The rows hold 16 crystals of space group P4/mmm. Their density and mean nearest-neighbour distance are calculated values, obtained with PET-OMAD-S in UPET. Mean atomic masses follow from the formulas. They are not results of the calculations.

```
crystal     density (g/cm³)  mean atomic mass (u)  mean nearest-neighbour distance (Å)
CsNaI2                3.620                 102.4                               3.6047
AlPb                  8.068                 117.1                               3.1723
Sc2ZnPb               7.284                  90.6                               2.9492
RuPb2                12.094                 171.8                               2.8446
La2PN                 5.838                  80.7                               2.8341
Lu2SeS                9.347                 115.2                               2.7346
Cd4CuPt               9.602                 118.0                               2.6918
Al5Mo3                5.864                  52.8                               2.6780
CuRh                 11.019                  83.2                               2.6066
K2PdCl4               2.713                  46.6                               2.5569
CsBr2F                3.997                  77.9                               2.5415
Al3CoNi2              6.150                  42.9                               2.4645
Ba3ZrTi2O9            6.192                  49.5                               2.1579
MgTaN2                9.593                  58.3                               2.1303
BaSrTi2O6             5.689                  41.7                               2.1170
NaLaTi2O6             5.049                  35.4                               2.0824
```

Sort the rows by mean atomic mass, and the mean nearest-neighbour distance mostly rises along with it. One exception is Cd4CuPt. Its mean atomic mass is higher than that of Sc2ZnPb, 118.0 u against 90.6 u. Yet its mean nearest-neighbour distance is smaller, 2.6918 Å against 2.9492 Å.